Calculated bulk modulus, shear modulus, c-axis lattice thermal conductivity at 300 K and elastic constant C11 of crystals of two elements

Below are the bulk modulus, shear modulus, c-axis lattice thermal conductivity at 300 K and elastic constant C11 of 8 crystals of two elements. These were computed, not measured. We used r2SCAN as run in the unnamed code.

```
crystal  structure  bulk modulus (GPa)  shear modulus (GPa)  c-axis lattice thermal conductivity at 300 K (W/(m K))  C11 (GPa)
CdSe      wurtzite               51.42                14.86                                                     8.5       72.3
GeTe           R3m               31.44                23.83                                                     2.0       92.0
Si5Sn         P3m1               82.62                56.96                                                    28.3      163.9
SiGe          R-3m               84.55                62.67                                                    54.9      176.0
Si7Ge5        P3m1               86.43                63.82                                                    32.2      182.9
InN       wurtzite              139.56                56.56                                                   144.2      223.0
AlN       wurtzite              210.54               132.78                                                   308.9      408.6
Al2O3         R-3c              256.47               165.03                                                    38.2      500.1
```

A higher bulk modulus generally went with a higher c-axis lattice thermal conductivity at 300 K. This was a tendency, not a strict rule. The tendency failed for Al2O3 and InN. Al2O3 had a higher bulk modulus (256.47 GPa against 139.56 GPa). But its c-axis lattice thermal conductivity at 300 K of 38.2 W/(m K) was lower than the 144.2 W/(m K) of InN. AlN had the highest c-axis lattice thermal conductivity at 300 K in the table, 308.9 W/(m K). GeTe had the lowest, 2.0 W/(m K).